### Summary: band gaps of crystals of three elements

Using PySCF with PBE, I calculated the band gaps of 9 crystals of three elements, and these are the values. The crystal structures had been relaxed with rVV10 before these calculations. I list the mean atomic mass for reference. It comes from the formula, not from the calculations.

```
crystal	structure	mean atomic mass (u)	band gap (eV)
WMoS4	P-6m2	68	0.9
SiSnTe	P4/nmm	91	0.0
WMoSe4	P-6m2	99	0.9
NbMoTe4	P-6m2	117	0.0
WMoTe4	P-6m2	132	0.7
W2Te3Se	P3m1	138	0.7
W2Te3Se	P-6m2	138	0.2
W2Te3Se	P-3m1	138	0.4
GeBi2Te4	R3m	143	0.3
```

Averaged over the 6 crystals that contain tungsten, the band gap is 0.6 eV, against 0.1 eV for the rest. Knowing the band gap of a crystal here says little about its mean atomic mass.